The table below lists the minimum optical phonon frequency and elastic constant C11 of 12 crystals of four elements, calculated with SevenNet-0 in SevenNet.

```json
[
  {"crystal": "Ca2TiMnO6", "structure": "Fm-3m", "min. optical phonon at Γ (cm⁻¹)": -193.83, "C11 (GPa)": 261},
  {"crystal": "ErTaS2O2", "structure": "R-3m", "min. optical phonon at Γ (cm⁻¹)": -147.97, "C11 (GPa)": 259},
  {"crystal": "TiCrPb2O6", "structure": "P4/mmm", "min. optical phonon at Γ (cm⁻¹)": -135.63, "C11 (GPa)": 195},
  {"crystal": "HfSnPb2O6", "structure": "P4/m", "min. optical phonon at Γ (cm⁻¹)": -73.43, "C11 (GPa)": 235},
  {"crystal": "Zn2HgTe2Se", "structure": "P3m1", "min. optical phonon at Γ (cm⁻¹)": 27.26, "C11 (GPa)": 58},
  {"crystal": "Sc2GaInSe6", "structure": "R3", "min. optical phonon at Γ (cm⁻¹)": 41.04, "C11 (GPa)": 83},
  {"crystal": "Zr4AlGaC2", "structure": "P-6m2", "min. optical phonon at Γ (cm⁻¹)": 48.86, "C11 (GPa)": 169},
  {"crystal": "AlFeBi2O6", "structure": "R3", "min. optical phonon at Γ (cm⁻¹)": 75.78, "C11 (GPa)": 171},
  {"crystal": "LaFe2BiO6", "structure": "R3", "min. optical phonon at Γ (cm⁻¹)": 81.85, "C11 (GPa)": 199},
  {"crystal": "Co3NiSiGe", "structure": "P3m1", "min. optical phonon at Γ (cm⁻¹)": 99.12, "C11 (GPa)": 273},
  {"crystal": "ZrHfGe2O8", "structure": "I-4m2", "min. optical phonon at Γ (cm⁻¹)": 110.21, "C11 (GPa)": 338},
  {"crystal": "LiTi2InO6", "structure": "R3", "min. optical phonon at Γ (cm⁻¹)": 164.10, "C11 (GPa)": 229}
]
```

Knowing the minimum optical phonon frequency of a crystal here tells you little about its elastic constant C11. The table lists imaginary frequencies as negative numbers. If one appears, the structure is not stable in this form.